The following table contains calculated defect formation energy, gap between filled and empty levels and outward shift of the neighbours for 6 point defects in crystals that contain silicon. All calculations used LDA and were run in CP2K.

| crystal | crystal structure | defect | defect formation energy (eV) | gap between filled and empty levels (eV) | mean outward shift of neighbours (Å) |
|---|---|---|---|---|---|
| SiGe5 | Imm2 | Ge vacancy (next to 2 Ge and 2 Si), cell of 29 atoms | 3.18 | 0.000 | −0.326 |
| Si2Ge | P3m1 | Si vacancy (site 6 of 8), cell of 35 atoms | 3.35 | 0.000 | −0.233 |
| SiGe | Imm2 | Ge vacancy, −1% biaxial strain in the (001) plane, cell of 31 atoms | 3.36 | 0.000 | −0.220 |
| Si3Ge | C2 | Si-on-Ge antisite, cell of 24 atoms | 0.51 | 0.086 | −0.030 |
| Si3Ge3N8 | R-3m | Ge-on-Si antisite, cell of 28 atoms | 2.78 | 2.636 | 0.055 |
| Si2Ge3Sn | I-4m2 | Sn-on-Ge antisite (next to 2 Si and 2 Sn), +1% biaxial strain in the (001) plane, cell of 54 atoms | 0.22 | 0.076 | 0.110 |

In most cases, a crystal whose gap between filled and empty levels is larger also has an outward shift of the neighbours that is larger. The Si-on-Ge antisite in Si3Ge and the Sn-on-Ge antisite in Si2Ge3Sn provide a counterexample. The gap between filled and empty levels of the Si-on-Ge antisite in Si3Ge is larger (0.086 eV against 0.076 eV), but the outward shift of the neighbours of the Si-on-Ge antisite in Si3Ge is smaller (−0.030 Å against 0.110 Å). The defect energies correspond to neutral defects, referenced to the pure elements for any atoms added or removed.